### Formation energy, maximum zone-centre phonon frequency without LO shift and minimum optical phonon frequency of crystals of space group Pmmn

Listed here are 12 crystals of space group Pmmn, each with its formation energy, maximum zone-centre phonon frequency without LO shift and minimum optical phonon frequency as calculated in MACE at the MACE-MPA-0 level.

```
crystal,formation energy (eV/atom),"max. phonon at Γ, no LO shift (cm⁻¹)",min. optical phonon at Γ (cm⁻¹)
ZrNbC2,-0.7342,638.90,135.7
ScBO3,-3.0936,1405.47,128.7
FePd3,-0.0931,210.10,87.2
Ag3Sn,-0.0243,131.32,53.1
Hf2SiC,-0.6648,567.12,34.1
Cs3AgGe4,-0.2040,230.09,18.0
HfTaSi2,-0.3525,383.35,-48.5
HfNbSi2,-0.4232,374.09,-49.9
VPd4Si,-0.3300,281.58,-67.1
Pd4SiPb,-0.3772,363.94,-100.2
MgPbS2,-0.9125,260.32,-106.9
YAlN2,-1.2714,598.38,-314.8
```

Of all the crystals in the table, Ag3Sn has the highest formation energy at −0.0243 eV/atom, while ScBO3 has the lowest at −3.0936 eV/atom. As a rule of thumb for this table, a higher formation energy goes along with a lower maximum zone-centre phonon frequency without LO shift, though not in every case. The tendency does not hold for HfTaSi2 and MgPbS2. Although the formation energy of HfTaSi2 is higher (−0.3525 eV/atom against −0.9125 eV/atom), its maximum zone-centre phonon frequency without LO shift is higher than that of MgPbS2 (383.35 cm⁻¹ against 260.32 cm⁻¹). The phonon frequencies below follow the usual convention of writing imaginary values as negative ones, which means that a structure with a negative entry is not stable in this form.